### Minimum optical phonon frequency, band gap and formation energy across crystals of four elements

Here we have 8 crystals of four elements, and the table gives their minimum optical phonon frequency, band gap and formation energy as we calculate them with PBE in the unnamed code.

| crystal | structure | min. optical phonon at Γ (cm⁻¹) | band gap (eV) | formation energy (eV/atom) |
|---|---|---|---|---|
| YAlGa4N6 | Cm | 136.67 | 1.998 | -0.7239 |
| Ba2TiSnO6 | P4mm | 84.88 | 2.289 | -2.6402 |
| HfTiSi2O8 | Immm | 74.13 | 1.407 | -2.7888 |
| NbAu3Se3S | R3m | 29.65 | 0.410 | -0.3697 |
| Cs2ZrCl2F4 | P4/mmm | -35.53 | 0.000 | -2.5965 |
| Y2TiAlO6 | P4/mmm | -113.13 | 0.000 | -3.0326 |
| BaCaMn2O6 | P4/mmm | -253.33 | 0.000 | -2.1683 |
| ZrHfZn2O6 | P4/mmm | -295.56 | 0.000 | -1.9092 |

The table shows a clear tendency. Crystals whose band gap is larger mostly have a minimum optical phonon frequency that is higher too. Take Ba2TiSnO6 and YAlGa4N6. The band gap of Ba2TiSnO6 is larger, 2.289 eV against 1.998 eV, but its minimum optical phonon frequency, 84.88 cm⁻¹, is lower than that of YAlGa4N6, 136.67 cm⁻¹. Among these crystals, 5 contain oxygen. Their minimum optical phonon frequency averages -100.60 cm⁻¹, compared with 43.60 cm⁻¹ for the others. The minimum optical phonon frequency runs from -295.56 cm⁻¹ for ZrHfZn2O6 up to 136.67 cm⁻¹ for YAlGa4N6.

The table lists the phonon frequencies, and a minus sign marks an imaginary one. Any imaginary frequency tells us this form of the structure is unstable. A calculation like this does not settle whether all these crystals can be made. Some of them exist only on paper.